**Point defects in crystals that contain indium: calculated defect formation energy, maximum shift of a host atom and outward shift of the neighbours**

In what follows, 14 point defects in crystals that contain indium are compared by their defect formation energy, maximum shift of a host atom and outward shift of the neighbours, all calculated with r2SCAN in the unnamed plane-wave code.

| crystal | crystal structure | defect | defect formation energy (eV) | max. shift of a host atom (Å) | mean outward shift of neighbours (Å) |
|---|---|---|---|---|---|
| AlIn3P4 | P-43m | In-on-Al antisite, cell of 32 atoms | 0.71 | 0.150 | 0.15 |
| GaIn2P3 | P3m1 | In-on-Ga antisite (site 2 of 2), cell of 36 atoms | 0.07 | 0.141 | 0.14 |
| In2O3 | R3m | O vacancy (site 3 of 3), cell of 34 atoms | 3.91 | 0.265 | 0.12 |
| GaIn | CsCl type | In-on-Ga antisite, cell of 32 atoms | −0.40 | 0.119 | 0.12 |
| InHO2 | Pmn2_1 | O vacancy (site 2 of 2), cell of 31 atoms | 4.47 | 0.136 | 0.04 |
| Al2Ga3InSb6 | Cm | In-on-Sb antisite (site 3 of 4), cell of 36 atoms | 1.79 | 0.072 | −0.01 |
| MnInCu4 | P6_3mc | Mn-on-In antisite, cell of 36 atoms | 0.50 | 0.051 | −0.04 |
| Ga2In2SbAs3 | R3m | Ga-on-As antisite (next to 3 Ga and 1 In), cell of 32 atoms | 1.53 | 0.125 | −0.07 |
| In4As2PN | R3m | As vacancy (site 1 of 2), cell of 31 atoms | 2.03 | 0.287 | −0.16 |
| InAgSe2 | I-42d | Ag vacancy, cell of 31 atoms | 1.03 | 0.197 | −0.18 |
| In2SbAs | P-4m2 | As vacancy, cell of 31 atoms | 2.96 | 0.306 | −0.26 |
| Ga3In3SbAs5 | P3m1 | As vacancy (site 2 of 5), cell of 47 atoms | 3.12 | 0.613 | −0.27 |
| Al2In5P5N2 | Imm2 | Al vacancy (next to 4 P), cell of 27 atoms | 4.86 | 1.617 | −0.43 |
| GaInS2 | – | Ga vacancy, sheet, cell of 35 atoms | 2.83 | 1.278 | −0.53 |

Of the crystals listed, the In-on-Al antisite in AlIn3P4 has the largest outward shift of the neighbours, 0.15 Å, and the Ga vacancy in GaInS2 the smallest, −0.53 Å. Crystals with a larger outward shift of the neighbours mostly have a smaller maximum shift of a host atom. For the In-on-Al antisite in AlIn3P4, the outward shift of the neighbours of 0.15 Å exceeds the −0.04 Å of the Mn-on-In antisite in MnInCu4, yet its maximum shift of a host atom is larger, 0.150 Å against 0.051 Å, contrary to the trend. Only neutral defects are treated, and their energies are for atoms exchanged with the pure elements.